Here you will find 19 films with (001) faces that contain oxygen, each with its mean nearest-neighbour distance and band gap as calculated in the unnamed code at the r2SCAN level.

```
crystal,crystal structure,film,mean nearest-neighbour distance (Å),band gap (eV)
CO2(001),P4_12_12,12.7 Å,1.3387,6.3
Li2SO4(001),P2_1/c,7.9 Å,1.5951,6.5
MgSiO3(001),C2/m,11.1 Å,1.6873,3.4
Zn2CuAs2O8(001),P-1,18.8 Å,1.7455,1.6
Na2Be2O3(001),P2_1/c,4.9 Å,1.7612,3.6
Al2Ga2GeO8(001),C2/m,7.6 Å,1.8107,2.0
SrCoGe2O6(001),C2/c,5.3 Å,1.8243,1.5
Ga2O3(001),C2/m,5.6 Å,1.8255,2.0
PbSeO3(001),P2_1/m,12.8 Å,1.8630,3.9
GaInO3(001),C2/m,5.9 Å,1.8813,1.2
NaIO4(001),I4_1/a,8.5 Å,1.8888,2.9
ZrTiO4(001),P2/c,7.6 Å,1.9243,2.9
IrO2(001),Pa-3,9.7 Å,1.9499,0.0
In2WO6(001),P4_2/mnm,19.3 Å,1.9644,1.9
Mg2ZnO3(001),Immm,9.1 Å,2.0279,1.9
Mg3Zn2O5(001),Immm,22.7 Å,2.0793,1.8
Sr2VO4(001),I4/mmm,6.3 Å,2.1328,0.0
LaBiO4(001),C2/c,6.2 Å,2.1334,1.2
Sr3SiO(001),Pnma,14.1 Å,2.6446,0.3
```

As a rule, the band gap goes down as the mean nearest-neighbour distance goes up, though not in every case. It does not hold for NaIO4(001) and Zn2CuAs2O8(001). Here the crystal with the larger mean nearest-neighbour distance, NaIO4(001) (1.8888 Å against 1.7455 Å), is also the one whose band gap is larger (2.9 eV against 1.6 eV). With a mean nearest-neighbour distance of 1.8630 Å, PbSeO3(001) is very close to GaInO3(001) at 1.8813 Å. In band gap, however, the two are well apart, at 3.9 eV and 1.2 eV. On average, the band gap comes to 0.6 eV for the 3 crystals that contain strontium and to 2.7 eV for the remaining ones.